Computed minimum direct gaps for crystals that contain cadmium

We calculated the minimum direct gaps of 10 crystals that contain cadmium. The method was HSE03, and the runs were done in VASP 6.6.1. The geometries were fixed in advance. They had been relaxed with r2SCAN. Keep in mind that the mean atomic mass is not computed. It is fixed by the formula.

| crystal | minimum direct gap (eV) | mean atomic mass (u) |
|---|---|---|
| CdCo2O4 (Pmmn) | 3.12 | 42 |
| Mg4CdSe2S3 (R3m) | 2.98 | 46 |
| Cd2P3I (C2/c) | 2.14 | 74 |
| ZnCd3Se2S2 (Cm) | 1.75 | 78 |
| ZnCdSe2 (Pmn2_1) | 1.64 | 84 |
| BaCd2P2 (P-3m1) | 1.34 | 85 |
| Cd5TeSeS3 (Imm2) | 1.19 | 86 |
| ZnCdTe2 (Pmn2_1) | 1.57 | 108 |
| Cd5Te4Se (I-4m2) | 1.20 | 115 |
| BaCd2Sb2 (P-3m1) | 0.39 | 121 |

CdCo2O4 has the largest minimum direct gap here, 3.12 eV. BaCd2Sb2 has the smallest, 0.39 eV. Now compare the mean atomic mass with the minimum direct gap. Crystals whose mean atomic mass is higher mostly have a smaller minimum direct gap. This is a tendency, not a strict rule. ZnCdTe2 and BaCd2P2 break the pattern. The mean atomic mass of ZnCdTe2 is higher: 108 u against 85 u. But its minimum direct gap is larger: 1.57 eV against 1.34 eV.